We calculated the Fermi velocities for 14 crystals that contain aluminium with LDA in VASP 6.6.1. The results are given in the table. The structures used here had first been relaxed with a different method, PBE. Unlike the other columns, the mean atomic mass was not calculated but taken from the chemical formula.

<table>
<tr><th>crystal</th><th>mean atomic mass (u)</th><th>mean Fermi velocity (×10⁵ m/s)</th></tr>
<tr><td>Al3In (I4/mmm)</td><td>49</td><td>14.10</td></tr>
<tr><td>AlSb (I-4m2)</td><td>74</td><td>11.37</td></tr>
<tr><td>Al2NiCu (P4/mmm)</td><td>44</td><td>9.36</td></tr>
<tr><td>Al2AsP (R-3m)</td><td>40</td><td>7.09</td></tr>
<tr><td>AlGaAsN (P3m1)</td><td>46</td><td>4.21</td></tr>
<tr><td>Ta2AlCu (Pmmm)</td><td>113</td><td>3.82</td></tr>
<tr><td>Al2CoNi (P4/mmm)</td><td>43</td><td>3.52</td></tr>
<tr><td>Zr3Al (Cu3Au type)</td><td>75</td><td>3.27</td></tr>
<tr><td>AlCo (R-3m)</td><td>43</td><td>3.21</td></tr>
<tr><td>Ti2AlGa (Pmmm)</td><td>48</td><td>3.14</td></tr>
<tr><td>TiAl (WC type)</td><td>37</td><td>2.84</td></tr>
<tr><td>Cr2Al (I4/mmm)</td><td>44</td><td>2.58</td></tr>
<tr><td>AlGaCo2 (P4/mmm)</td><td>54</td><td>2.54</td></tr>
<tr><td>AlFe3 (Fm-3m)</td><td>49</td><td>2.24</td></tr>
</table>

The Fermi velocity did not follow the mean atomic mass in any clear way here. For AlSb and Zr3Al, the mean atomic mass hardly differed (74 u against 75 u), yet the Fermi velocity was 11.37 ×10⁵ m/s for the first and 3.27 ×10⁵ m/s for the second. In this set, the Fermi velocity ranged from 2.24 ×10⁵ m/s for AlFe3 to 14.10 ×10⁵ m/s for Al3In.